## Point defects in crystals that contain sodium: maximum atomic spin moment, defect formation energy and maximum gap near the Fermi level

For 18 point defects in crystals that contain sodium, we collect here the maximum atomic spin moment, defect formation energy and maximum gap near the Fermi level as obtained from PBE calculations carried out in the unnamed plane-wave code.

| crystal | crystal structure | defect | max. spin moment of an atom (μB) | defect formation energy (eV) | max. gap near the Fermi level (eV) |
|---|---|---|---|---|---|
| NaLiTaNbO6 | R3 | Nb vacancy, cell of 39 atoms | 0.56 | 16.98 | 2.126 |
| Na2TaNbO6 | R3 | Nb vacancy, cell of 39 atoms | 0.71 | 16.88 | 3.080 |
| NaSr2LaTi4O12 | P-42m | Ti vacancy, cell of 39 atoms | 0.40 | 14.50 | 1.949 |
| NaTi2BiO6 | R3 | Ti vacancy (6-fold site), cell of 29 atoms | 0.76 | 12.60 | 1.160 |
| Na2LiRh3O6 | C2/m | Rh-on-Na antisite, cell of 36 atoms | 1.25 | 5.03 | 0.350 |
| Ba2NaCu2AgO4 | P-1 | Ba vacancy, cell of 29 atoms | 0.24 | 4.91 | 1.767 |
| Na2CoSnO4 | C2/m | O vacancy (next to 2 Co, 3 Na and 1 Sn), cell of 31 atoms | 2.49 | 3.80 | 0.405 |
| Na2FeO4 | Cmcm | Na vacancy (6-fold site), cell of 27 atoms | 1.07 | 3.55 | 0.510 |
| NaLiCr2O4 | P-1 | N interstitial, cell of 33 atoms | 2.30 | 3.54 | 1.062 |
| Na4Li2MnCl8 | I4/mmm | Na vacancy, cell of 29 atoms | 3.92 | 3.17 | 1.613 |
| CsNaH2O2 | Pm | Na vacancy, cell of 47 atoms | 0.09 | 2.95 | 2.686 |
| NaSb3F10 | P6_3 | Cu interstitial, cell of 29 atoms | 0.06 | 2.72 | 1.179 |
| Na6CuAuO4 | Cmmm | Na vacancy (site 2 of 4), cell of 47 atoms | 0.13 | 2.40 | 1.577 |
| NaMnO2 | P2/c | O interstitial, cell of 33 atoms | 3.05 | 1.62 | 1.438 |
| KNaH2S2 | Pm | H vacancy (site 2 of 2), cell of 35 atoms | 0.60 | 1.55 | 2.612 |
| NaFeF3 | Cmcm | H interstitial, cell of 31 atoms | 3.36 | 1.54 | 0.600 |
| Na2O | antifluorite | Na vacancy, cell of 47 atoms | 0.12 | 0.42 | 1.927 |
| RbNaH2O2 | Pm | F interstitial, +1% biaxial strain in the (001) plane, cell of 37 atoms | 0.05 | -2.04 | 2.946 |

- Of all entries, the Nb vacancy in NaLiTaNbO6 shows the highest defect formation energy and the F interstitial in RbNaH2O2 the lowest.
- Within this table, the defect formation energy and the maximum atomic spin moment show no clear relation to each other.
- If we separate the 3 crystals that contain hydrogen from the rest, their mean defect formation energy is 0.82 eV, against 6.24 eV for the others.

These energies describe neutral defects and are referred to the pure elements as the source and sink of atoms.